8 point defects in crystals that contain titanium, maximum atomic spin moment and maximum gap near the Fermi level. All values calculated with PBEsol in GPAW 26.7.0.

| crystal | crystal structure | defect | max. spin moment of an atom (μB) | max. gap near the Fermi level (eV) |
|---|---|---|---|---|
| Zr2HfTiO8 | P-42m | La-doped, cell of 24 atoms | 0.08 | 3.284 |
| TiZnO3 | C2/m | In-doped, cell of 30 atoms | 0.15 | 3.085 |
| ZrHfTi2O8 | Pm | Sb-doped, cell of 24 atoms | 0.21 | 1.967 |
| MgTiB2O6 | R-3 | B vacancy, cell of 39 atoms | 0.36 | 2.539 |
| TiSiO4 | F-43m | Ti vacancy, cell of 23 atoms | 0.48 | 2.871 |
| Rb4TiPtF12 | P-3m1 | F vacancy (5-fold site), cell of 35 atoms | 0.58 | 0.955 |
| TiP2S6 | Fdd2 | Ti interstitial, cell of 37 atoms | 0.99 | 0.853 |
| TiMnO3 | R-3 | Ti-on-Mn antisite, cell of 40 atoms | 4.12 | 0.567 |

Maximum atomic spin moment and maximum gap near the Fermi level tend to move in opposite directions: where maximum atomic spin moment is larger, maximum gap near the Fermi level is mostly smaller. One exception: the Ti vacancy in TiSiO4, with maximum atomic spin moment 0.48 μB, has a maximum gap near the Fermi level of 2.871 eV, while Sb-doped ZrHfTi2O8, with maximum atomic spin moment 0.21 μB, has 1.967 eV. So the Ti vacancy in TiSiO4 has the larger maximum atomic spin moment but its maximum gap near the Fermi level is larger. Maximum atomic spin moment ranges from 0.08 μB for La-doped Zr2HfTiO8 to 4.12 μB for the Ti-on-Mn antisite in TiMnO3.